# Values of minimum direct gap, effective hole mass and effective electron mass for crystals of space group Pm that contain nitrogen

The table lists minimum direct gap, effective hole mass and effective electron mass for 7 crystals of space group Pm that contain nitrogen. All values were calculated with GLLB-SC in GPAW. These calculations start from structures relaxed with PBEsol.

```
crystal      minimum direct gap (eV)  hole mass (mₑ)  electron mass (mₑ)
YAl2Ga4InN8                      2.7            0.89               0.222
Hf2GeN4                          2.8            2.33               0.427
Al3InN4                          3.6            0.92               0.278
Ga3AlN4                          3.9            0.52               0.230
AlGaInB5N8                       4.1            1.00               0.669
HfSi5N8                          5.2            1.37               0.970
Si5GeN8                          6.5            1.18               0.432
```

Where the minimum direct gap is larger, the effective electron mass is usually larger too. Compare Ga3AlN4 with Hf2GeN4. The minimum direct gap of Ga3AlN4 is larger: 3.9 eV against 2.8 eV. The effective electron mass of Ga3AlN4 is smaller: 0.230 mₑ against 0.427 mₑ. Crystals that contain aluminium number 4. Their effective electron mass averages 0.350 mₑ. The rest average 0.610 mₑ. The effective electron mass ranges from 0.222 mₑ for YAl2Ga4InN8 to 0.970 mₑ for HfSi5N8.